**Calculated density of states near the Fermi level and surface energy of films with (110) faces that contain indium**

This memo covers 8 films with (110) faces that contain indium. Their density of states near the Fermi level and surface energy were calculated with VASP using r2SCAN, and the results are tabulated below.

| crystal | crystal structure | film | DOS within 0.2 eV of the Fermi level (states/eV per atom) | surface energy (J/m²) |
|---|---|---|---|---|
| LiIn(110) | CsCl type | 14.2 Å | 0.3 | 0.428 |
| InAs(110) | rock salt | 16.0 Å | 0.5 | 0.589 |
| ScInAu2(110) | Heusler | 9.5 Å | 0.6 | 1.043 |
| In2Ir(110) | antifluorite | 4.5 Å | 0.6 | 1.103 |
| InNi(110) | CsCl type | 6.6 Å | 0.6 | 1.019 |
| Cr2In(110) | I4/mmm | 4.3 Å | 0.8 | 1.372 |
| Nb8In(110) | I4/mmm | 20.8 Å | 1.1 | 2.571 |
| V2In(110) | I4/mmm | 6.7 Å | 1.1 | 1.980 |

There is a general tendency for the density of states near the Fermi level to be higher where the surface energy is higher.